Using GPAW at the r2SCAN level, I obtained the densities of states near the Fermi level for 13 crystals of space group I4/mmm, as tabulated below. The mean atomic mass in the table is not a result of the calculations but follows directly from each formula.

```
crystal,mean atomic mass (u),DOS within 0.2 eV of the Fermi level (states/eV per atom)
VAl3,32.97,0.214
VSi2,35.70,0.385
ZrTi2N3,38.16,0.381
Ti2NbN3,38.44,0.427
MgIn2O4,45.42,0.050
LaNi2B2C,48.32,0.361
LiCu3,49.39,0.286
V7Cu,52.52,1.166
SrNi2Ge2,70.05,0.580
In2TeS2,84.27,0.770
Cd,112.41,0.297
Au3Pd,174.33,0.299
Pb4Bi2O,180.39,0.194
```

Within this table, the mean atomic mass and the density of states near the Fermi level appear to be unrelated.